For 18 crystals of space group Fd-3m, the elastic constant C44 and Young's modulus were calculated with PET-OMat-S using UPET, and the results are collected in the table below.

<table>
<tr><th>crystal</th><th>C44 (GPa)</th><th>Young's modulus (GPa)</th></tr>
<tr><td>KBO2</td><td>125.10</td><td>243</td></tr>
<tr><td>Sn3N4</td><td>124.10</td><td>235</td></tr>
<tr><td>Al2Si2O7</td><td>37.11</td><td>233</td></tr>
<tr><td>Hf3N4</td><td>105.67</td><td>211</td></tr>
<tr><td>Ni</td><td>94.25</td><td>205</td></tr>
<tr><td>Co</td><td>91.00</td><td>202</td></tr>
<tr><td>RbRe2O6</td><td>89.06</td><td>189</td></tr>
<tr><td>Mg2Re2O7</td><td>69.65</td><td>182</td></tr>
<tr><td>Si2C</td><td>66.47</td><td>166</td></tr>
<tr><td>Pd</td><td>68.74</td><td>154</td></tr>
<tr><td>KAlO2</td><td>70.32</td><td>100</td></tr>
<tr><td>Zn3O4</td><td>46.08</td><td>92</td></tr>
<tr><td>CsOs2S6</td><td>33.69</td><td>82</td></tr>
<tr><td>RbOs2S6</td><td>30.35</td><td>75</td></tr>
<tr><td>KOs2S6</td><td>27.99</td><td>69</td></tr>
<tr><td>MnS2</td><td>30.73</td><td>69</td></tr>
<tr><td>MnTe2</td><td>6.03</td><td>20</td></tr>
<tr><td>KTlO2</td><td>18.72</td><td>20</td></tr>
</table>

In terms of elastic constant C44, KBO2 (125.10 GPa) and MnTe2 (6.03 GPa) mark the two ends of the range. As a rule, though not without exceptions, the crystals with a higher Young's modulus are also those with a higher elastic constant C44.

Al2Si2O7 and KAlO2 illustrate an exception: the Young's modulus of Al2Si2O7 (233 GPa) is higher than that of KAlO2 (100 GPa), but the elastic constant C44 of Al2Si2O7 (37.11 GPa) is lower than that of KAlO2 (70.32 GPa). Sn3N4 and Al2Si2O7 have almost the same Young's modulus (235 GPa and 233 GPa) but a clearly different elastic constant C44 (124.10 GPa and 37.11 GPa).